Volume per atom and formation energy of crystals of four elements

Below are 10 crystals of four elements. Their volume per atom and formation energy come from calculations with LDA in VASP 6.6.1.

```
crystal	structure	volume per atom (Å³)	formation energy (eV/atom)
TaNb2WO8	Cmm2	11.5	-2.7343
Ti3V2C2N3	R3m	8.9	-1.4705
BaSrNb2O6	P4/mmm	13.0	-3.2879
TaCuIr3W	R3m	14.6	-0.0019
Zr6HfTaSi8	Pm	16.6	-0.9374
RbKIBr	R3m	38.4	-1.8680
Sc2Ga2InN5	R-3m	10.5	-1.0513
ZrHfVN3	P-3m1	10.4	-1.8837
MgZnCdO3	Cm	12.7	-1.9661
Zr2HfPb3O9	Cmmm	13.8	-2.8201
```

- We see no clear link between the volume per atom and the formation energy here.
- We split the table into two groups. The 4 crystals that contain oxygen have a mean formation energy of −2.7021 eV/atom. The others average −1.2021 eV/atom.
- TaCuIr3W has the highest formation energy in the table, at −0.0019 eV/atom. BaSrNb2O6 has the lowest formation energy, at −3.2879 eV/atom.